# Calculated mean nearest-neighbour distance and surface energy for films that contain scandium

So what's in the table: 8 films that contain scandium, with mean nearest-neighbour distance and surface energy for each, worked out using MACE-MPA-0 in MACE.

<table>
<tr><th>crystal</th><th>crystal structure</th><th>film</th><th>mean nearest-neighbour distance (Å)</th><th>surface energy (J/m²)</th></tr>
<tr><td>YSc4N5(100)</td><td>C2/m</td><td>18.6 Å</td><td>2.18</td><td>2.55</td></tr>
<tr><td>ScNbB2(100)</td><td>Pmn2_1</td><td>9.5 Å</td><td>2.08</td><td>2.32</td></tr>
<tr><td>GdScO3(100)</td><td>Pnma</td><td>11.5 Å</td><td>2.11</td><td>1.20</td></tr>
<tr><td>MgSc2Ga2(100)</td><td>P4/mbm</td><td>14.5 Å</td><td>2.74</td><td>1.44</td></tr>
<tr><td>ScVMnCo(110)</td><td>P4mm</td><td>8.3 Å</td><td>2.43</td><td>1.64</td></tr>
<tr><td>LaScO3(10-10)</td><td>P6_3/mmc</td><td>12.9 Å</td><td>2.13</td><td>0.67</td></tr>
<tr><td>ScNbGa2(110)</td><td>P4/mmm</td><td>8.2 Å</td><td>2.80</td><td>1.27</td></tr>
<tr><td>ScTe(11-20)</td><td>NiAs type</td><td>6.1 Å</td><td>2.86</td><td>0.68</td></tr>
</table>

Between surface energy and mean nearest-neighbour distance there's no clear relation in this table. If you only looked at surface energy, you'd call LaScO3(10-10) (0.67 J/m²) and ScTe(11-20) (0.68 J/m²) alike. Their mean nearest-neighbour distance of 2.13 Å and 2.86 Å says otherwise. Of all the crystals listed, YSc4N5(100) comes out with the highest surface energy, 2.55 J/m², while LaScO3(10-10) has the lowest, 0.67 J/m².